## Overview of the calculated Sommerfeld coefficient, maximum instantaneous d-shell moment and maximum lasting d-shell moment of crystals of space group P6_3/mmc that contain carbon

The table reports Sommerfeld coefficient, maximum instantaneous d-shell moment and maximum lasting d-shell moment for 9 crystals of space group P6_3/mmc that contain carbon. These values were not measured but calculated, with PBEsol+DMFT in w2dynamics. The geometries used here had been obtained beforehand by relaxation with r2SCAN. The calculations assume a paramagnet at 600 K.

```
crystal    Sommerfeld coefficient γ (mJ/(K²·mol of atoms))  max. instantaneous moment of a d shell (μB)  max. lasting moment of a d shell (μB)
TiTa2AlC2                                             0.59                                        1.519                                    0.0
Ti3GaC2                                               0.81                                        1.528                                    0.1
Ti3AlC2                                               0.76                                        1.530                                    0.1
Ti3GeC2                                               0.92                                        1.546                                    0.1
Ti2GeC                                                1.26                                        1.563                                    0.0
MoC                                                   0.77                                        1.731                                    0.1
TiAlMo2C2                                             1.24                                        1.742                                    0.1
V2GeC                                                 2.03                                        1.789                                    0.1
V2SnC                                                 2.17                                        1.819                                    0.2
```

Crystals with a larger maximum instantaneous d-shell moment tend to have a larger Sommerfeld coefficient as well. The tendency does not hold for MoC and Ti3GeC2. With a maximum instantaneous d-shell moment of 1.731 μB, MoC exceeds Ti3GeC2 (1.546 μB), but its Sommerfeld coefficient, 0.77 mJ/(K²·mol of atoms), is smaller than that of Ti3GeC2, 0.92 mJ/(K²·mol of atoms).